## Point defects in crystals that contain hafnium: defect formation energy and outward shift of the neighbours

Listed below are 15 point defects in crystals that contain hafnium with their defect formation energy and outward shift of the neighbours, as obtained from PET-OMat-S calculations in UPET.

| crystal | crystal structure | defect | defect formation energy (eV) | mean outward shift of neighbours (Å) |
|---|---|---|---|---|
| HfRe2 | P6_3/mmc | Re vacancy (site 1 of 2), cell of 35 atoms | 3.1 | −0.089 |
| HfWN2 | P-6m2 | Hf-on-W antisite, cell of 36 atoms | −2.9 | 0.052 |
| Hf4Co7Ge6 | Im-3m | Hf-on-Co antisite (6-fold site), cell of 34 atoms | 1.3 | 0.105 |
| HfSnO4 | Cmmm | Sn vacancy, cell of 23 atoms | 11.4 | 0.206 |
| HfPtBi | I4mm | Hf-on-Bi antisite, cell of 27 atoms | −0.7 | −0.088 |
| HfNb2O6 | P4_2/mnm | Nb vacancy, cell of 35 atoms | 1.5 | 0.133 |
| ZrHf2TiO8 | P-42m | Zr vacancy, cell of 47 atoms | 15.6 | 0.183 |
| ZrHf3O8 | P-4m2 | Hf vacancy (site 2 of 2), cell of 47 atoms | 16.1 | 0.190 |
| Hf2InC | P6_3/mmc | Hf vacancy, cell of 31 atoms | 4.6 | 0.108 |
| Zr3Hf | P-6m2 | Zr-on-Hf antisite, cell of 36 atoms | 0.0 | 0.010 |
| HfCoNiSi2 | C2/m | Ni vacancy, cell of 29 atoms | 1.2 | −0.246 |
| ZrHfO4 | P-42_1m | Hf-on-Zr antisite, cell of 24 atoms | −0.4 | −0.015 |
| Zr2HfN3 | P-3m1 | Zr-on-Hf antisite, cell of 24 atoms | 0.0 | 0.039 |
| HfTiO4 | P-42_1m | Hf vacancy, cell of 23 atoms | 15.9 | 0.195 |
| HfCo2 | cubic Laves | Hf-on-Co antisite, cell of 24 atoms | 0.6 | 0.061 |

The Ni vacancy in HfCoNiSi2 has the smallest outward shift of the neighbours in the table, at −0.246 Å. The largest outward shift of the neighbours, 0.206 Å, is found for the Sn vacancy in HfSnO4. Where the outward shift of the neighbours is larger, the defect formation energy is mostly higher as well. The tendency does not hold in every case. Compare the Hf-on-W antisite in HfWN2 and the Ni vacancy in HfCoNiSi2: the former has the larger outward shift of the neighbours (0.052 Å against −0.246 Å), but its defect formation energy is lower (−2.9 eV against 1.2 eV). The comparison of the Zr-on-Hf antisite in Zr2HfN3 with the Re vacancy in HfRe2 is also not in line with the tendency: the Zr-on-Hf antisite in Zr2HfN3 has the larger outward shift of the neighbours of the two (0.039 Å for the Zr-on-Hf antisite in Zr2HfN3, −0.089 Å for the Re vacancy in HfRe2), and nevertheless its defect formation energy is lower (0.0 eV for the Zr-on-Hf antisite in Zr2HfN3, 3.1 eV for the Re vacancy in HfRe2). The 6 crystals that contain oxygen have a mean outward shift of the neighbours of 0.149 Å, the remaining ones a mean of −0.005 Å. The defects considered carry no charge. Atoms added or removed are exchanged with the pure elements.